### Calculated volume per atom and band gap of crystals that contain sodium

Listed below are 9 crystals that contain sodium. For each, the volume per atom and band gap were calculated with PBEsol, using SIESTA.

| crystal | structure | volume per atom (Å³) | band gap (eV) |
|---|---|---|---|
| NaTl2Bi | Heusler | 29.35 | 0.0 |
| Na2TlBC2 | P-6m2 | 15.46 | 0.0 |
| Na2V2S3O3 | R3m | 14.49 | 0.0 |
| Na2NbAuO4 | P-6m2 | 14.68 | 0.0 |
| NaInO | P4/mmm | 16.78 | 0.0 |
| Na3NbO8 | I-42m | 12.32 | 2.6 |
| NaScO2 | I4_1/amd | 11.23 | 3.5 |
| NaMgF3 | cubic perovskite | 12.13 | 5.9 |
| Na3LiF4 | Pm-3m | 11.59 | 6.5 |

A larger volume per atom tends to go with a smaller band gap. The rule does not hold for every pair. Against the trend, the band gap of NaMgF3 is larger than that of NaScO2, at 5.9 eV against 3.5 eV. This holds although the volume per atom of NaMgF3 is larger, at 12.13 Å³ against 11.23 Å³. NaTl2Bi has the largest volume per atom, with 29.35 Å³. NaScO2 has the smallest, with 11.23 Å³.

The calculations cover crystals that may never have been made. Some of them exist only on paper.